### Summary of degree of spin polarisation near the Fermi level and density of states near the Fermi level for crystals that contain cobalt

Below are 17 crystals that contain cobalt. Their degree of spin polarisation near the Fermi level and density of states near the Fermi level were calculated using PBE as implemented in FLEUR. The mean atomic mass follows from the formula alone and needs no calculation.

\begin{tabular}{lrrrr}
\hline
crystal & structure & degree of spin polarisation (\%) & DOS within 0.2 eV of the Fermi level (states/eV per atom) & mean atomic mass (u) \\
\hline
CoO & rock salt & 79 & 2.00 & 37.5 \\
CoRu7 & Im-3m & 3 & 1.89 & 95.8 \\
CoNiRu2 & P4/mmm & 32 & 1.49 & 79.9 \\
TaCo2 & cubic Laves & 23 & 1.41 & 99.6 \\
MnCo3 & P-6m2 & 19 & 1.33 & 57.9 \\
MnCoPd & P3m1 & 54 & 1.26 & 73.4 \\
MnCoRu2 & Imm2 & 4 & 1.19 & 79.0 \\
MnCoPd & I4mm & 63 & 1.13 & 73.4 \\
Fe2CoNi & P3m1 & 59 & 1.03 & 57.3 \\
Fe4Co3 & R3 & 57 & 1.01 & 57.2 \\
CoCu & WC type & 65 & 0.97 & 61.2 \\
FeCoNi2B2 & Fmm2 & 38 & 0.91 & 42.3 \\
MnCoSn4 & I422 & 29 & 0.72 & 98.1 \\
Fe2CoNi3Pd2 & Pmm2 & 58 & 0.71 & 69.9 \\
CoCuAg2 & R3m & 58 & 0.71 & 84.6 \\
FeCoB2 & Pmn2\_1 & 66 & 0.60 & 34.1 \\
La2AlCoO6 & P4/mmm & 73 & 0.35 & 46.0 \\
\hline
\end{tabular}

At the top end, CoO reaches a degree of spin polarisation near the Fermi level of 79 %, and at the bottom end CoRu7 has 3 %. Crystals with a higher mean atomic mass tend to have a lower degree of spin polarisation near the Fermi level.

One exception is CoCuAg2, whose mean atomic mass of 84.6 u is higher than the 57.9 u of MnCo3, whilst its degree of spin polarisation near the Fermi level, 58 %, is higher than 19 %. Likewise, MnCoPd (I4mm) has a higher mean atomic mass than FeCoNi2B2 (73.4 u and 42.3 u respectively), although the degree of spin polarisation near the Fermi level of MnCoPd (I4mm), 63 %, is higher than that of FeCoNi2B2, 38 %. Although their mean atomic masses are close, at 57.9 u for MnCo3 and 57.3 u for Fe2CoNi, the degrees of spin polarisation near the Fermi level differ clearly: 19 % against 59 %. Splitting the table, the 3 crystals that contain ruthenium give a mean degree of spin polarisation near the Fermi level of 13 %, the remainder 53 %.